## Computed density and mean nearest-neighbour distance for a set of crystals of space group P2_1/c

This table gives density and mean nearest-neighbour distance for 7 crystals of space group P2_1/c. The values are not measured. They were calculated with SevenNet-0, using SevenNet. Only the mean atomic mass does not come from the calculations. It is computed from the formula.

| crystal | density (g/cm³) | mean nearest-neighbour distance (Å) | mean atomic mass (u) |
|---|---|---|---|
| HfNbO4 | 7.393 | 2.08 | 56 |
| BiSbO4 | 7.143 | 2.01 | 66 |
| BiAsO4 | 6.853 | 1.83 | 58 |
| BiPO4 | 6.580 | 1.69 | 51 |
| GeSnN2 | 5.441 | 1.93 | 55 |
| NaSb | 3.930 | 3.09 | 72 |
| TiSe2O6 | 3.664 | 1.75 | 34 |

Among these crystals, the mean nearest-neighbour distance ranges from 1.69 Å for BiPO4 to 3.09 Å for NaSb. In general, the mean atomic mass is higher where the mean nearest-neighbour distance is larger, although there are exceptions. Compare HfNbO4 and BiSbO4. HfNbO4 has the larger mean nearest-neighbour distance, 2.08 Å against 2.01 Å. Its mean atomic mass, however, is lower: 56 u against 66 u. Consider the series BiPO4 1.69 Å, BiAsO4 1.83 Å, BiSbO4 2.01 Å. One element is replaced by the next one down the same group, and each time the mean nearest-neighbour distance increases.